## Computed volume per atom, density and formation energy of crystals that contain nickel

The volume per atom, density and formation energy of 8 crystals that contain nickel were calculated with LDA in the unnamed code and are listed below. The column of mean atomic mass is derived from the formula alone.

```json
[
  {"crystal": "MnCd2NiO4 (P3m1)", "volume per atom (Å³)": 13.19, "density (g/cm³)": 6.34, "formation energy (eV/atom)": -0.987, "mean atomic mass (u)": 50},
  {"crystal": "Co3NiSi8 (Cmmm)", "volume per atom (Å³)": 12.29, "density (g/cm³)": 5.18, "formation energy (eV/atom)": -0.608, "mean atomic mass (u)": 38},
  {"crystal": "La2GaNi8Cu (P-6m2)", "volume per atom (Å³)": 13.69, "density (g/cm³)": 8.90, "formation energy (eV/atom)": -0.343, "mean atomic mass (u)": 73},
  {"crystal": "HfVNi4 (Pmmn)", "volume per atom (Å³)": 12.07, "density (g/cm³)": 10.64, "formation energy (eV/atom)": -0.340, "mean atomic mass (u)": 77},
  {"crystal": "La2GaInNi8 (P-6m2)", "volume per atom (Å³)": 14.58, "density (g/cm³)": 8.84, "formation energy (eV/atom)": -0.336, "mean atomic mass (u)": 78},
  {"crystal": "MnFe2Ni5Pt4 (Pmm2)", "volume per atom (Å³)": 12.06, "density (g/cm³)": 14.23, "formation energy (eV/atom)": -0.132, "mean atomic mass (u)": 103},
  {"crystal": "Fe3CoNiPt (P3m1)", "volume per atom (Å³)": 11.30, "density (g/cm³)": 11.76, "formation energy (eV/atom)": -0.011, "mean atomic mass (u)": 80},
  {"crystal": "Fe5Co4Ni (P4/mmm)", "volume per atom (Å³)": 10.57, "density (g/cm³)": 9.02, "formation energy (eV/atom)": 0.048, "mean atomic mass (u)": 57}
]
```

Density and mean atomic mass mostly rise together: a higher density usually means a higher mean atomic mass. An exception: the density of Fe5Co4Ni is higher than that of La2GaInNi8 (9.02 g/cm³ against 8.84 g/cm³), but its mean atomic mass is lower (57 u against 78 u). Of all entries, MnFe2Ni5Pt4 has the highest density and Co3NiSi8 the lowest: 14.23 g/cm³ and 5.18 g/cm³.